**Table of densities of states near the Fermi level for crystals of space group P6_3/mmc**

Calculations with AM05 in Quantum ESPRESSO yield the densities of states near the Fermi level of 6 crystals of space group P6_3/mmc, which the table collects. The geometries come from an earlier relaxation with PBE. The mean atomic mass requires no calculation of the crystal. It follows from the formula alone.

```json
[
  {"crystal": "Ta2Sb", "mean atomic mass (u)": 161, "DOS within 0.2 eV of the Fermi level (states/eV per atom)": 0.767},
  {"crystal": "Ta2Sn", "mean atomic mass (u)": 160, "DOS within 0.2 eV of the Fermi level (states/eV per atom)": 0.825},
  {"crystal": "Ta2Ga", "mean atomic mass (u)": 144, "DOS within 0.2 eV of the Fermi level (states/eV per atom)": 0.712},
  {"crystal": "Mg3Au", "mean atomic mass (u)": 67, "DOS within 0.2 eV of the Fermi level (states/eV per atom)": 0.309},
  {"crystal": "MnZn3", "mean atomic mass (u)": 63, "DOS within 0.2 eV of the Fermi level (states/eV per atom)": 0.440},
  {"crystal": "TiMoN2", "mean atomic mass (u)": 43, "DOS within 0.2 eV of the Fermi level (states/eV per atom)": 0.594}
]
```

With 0.825 states/eV per atom, Ta2Sn has the highest density of states near the Fermi level of all, while the density of states near the Fermi level of Mg3Au, 0.309 states/eV per atom, is the lowest in the table. Crystals with a higher density of states near the Fermi level tend to have a higher mean atomic mass as well, though not without exception. Compare TiMoN2 and Mg3Au: the first has the higher density of states near the Fermi level, 0.594 states/eV per atom against 0.309 states/eV per atom, but its mean atomic mass is lower, 43 u against 67 u. Among the crystals, 3 contain tantalum. Their densities of states near the Fermi level average 0.768 states/eV per atom, those of the others 0.448 states/eV per atom.